Listed below are the calculated ionisation energy, band gap and electron affinity of 10 films that contain magnesium. The calculations were done with r2SCAN in VASP.

| crystal | crystal structure | film | ionisation energy (eV) | band gap (eV) | electron affinity (eV) |
|---|---|---|---|---|---|
| MgF2(001) | Pa-3 | 9.9 Å | 8.65 | 6.574 | 2.08 |
| MgS(10-10) | P6_3mc | 6.9 Å | 6.92 | 3.371 | 3.54 |
| MgZn2O3(010) | Imm2 | 19.4 Å | 6.30 | 2.032 | 4.27 |
| Mg2ZnHgO4(010) | Amm2 | 12.0 Å | 5.67 | 0.839 | 4.83 |
| MgO(001) | rock salt | 10.4 Å | 5.45 | 4.294 | 1.15 |
| MgPbSeS(11-20) | P-6m2 | 7.9 Å | 5.41 | 1.996 | 3.41 |
| MgTe2(110) | Pa-3 | 5.0 Å | 5.22 | 1.294 | 3.92 |
| CaMg2Sb2(10-11) | P-3m1 | 17.7 Å | 5.15 | 1.164 | 3.99 |
| Mg2Si(311) | antifluorite | 11.4 Å | 3.71 | 0.180 | 3.53 |
| KMgBi(100) | P4/nmm | 9.7 Å | 3.53 | 0.897 | 2.63 |

The ionisation energy ranges from 3.53 eV for KMgBi(100) to 8.65 eV for MgF2(001). In most cases, a higher ionisation energy goes together with a larger band gap. Mg2ZnHgO4(010) is an exception to this trend: its ionisation energy is higher than that of MgTe2(110) (5.67 eV against 5.22 eV), yet its band gap is smaller (0.839 eV against 1.294 eV).